### Crystals with the cubic perovskite structure: maximum atomic spin moments

For 8 crystals with the cubic perovskite structure I ran LAK calculations in VASP. The table gives the resulting maximum atomic spin moments. Structural relaxation was done separately, with PBEsol. The mean atomic mass is not a calculated result. It follows from the formula.

| crystal | mean atomic mass (u) | max. spin moment of an atom (μB) |
|---|---|---|
| LaMnO3 | 48.37 | 3.734 |
| CsMoH3 | 46.38 | 3.497 |
| SrMnO3 | 38.11 | 2.799 |
| LaCrO3 | 47.78 | 2.742 |
| SrCoO3 | 38.91 | 2.534 |
| CdCoO3 | 43.87 | 2.241 |
| CaCoO3 | 29.40 | 2.234 |
| MgCoO3 | 26.25 | 2.078 |

The maximum atomic spin moment ranges from 2.078 μB for MgCoO3 to 3.734 μB for LaMnO3. Crystals with a larger maximum atomic spin moment mostly have a higher mean atomic mass too. One exception: SrMnO3 has a larger maximum atomic spin moment than CdCoO3, 2.799 μB against 2.241 μB, but its mean atomic mass is lower, 38.11 u against 43.87 u. Replacing one element by the next in its group raises the maximum atomic spin moment each time: MgCoO3 2.078 μB, CaCoO3 2.234 μB, SrCoO3 2.534 μB. Compare CdCoO3 and CaCoO3: maximum atomic spin moment 2.241 μB and 2.234 μB, nearly equal. Mean atomic mass 43.87 u and 29.40 u, clearly apart. I split the table: 4 crystals contain cobalt, with a mean maximum atomic spin moment of 2.272 μB. The rest have a mean of 3.193 μB.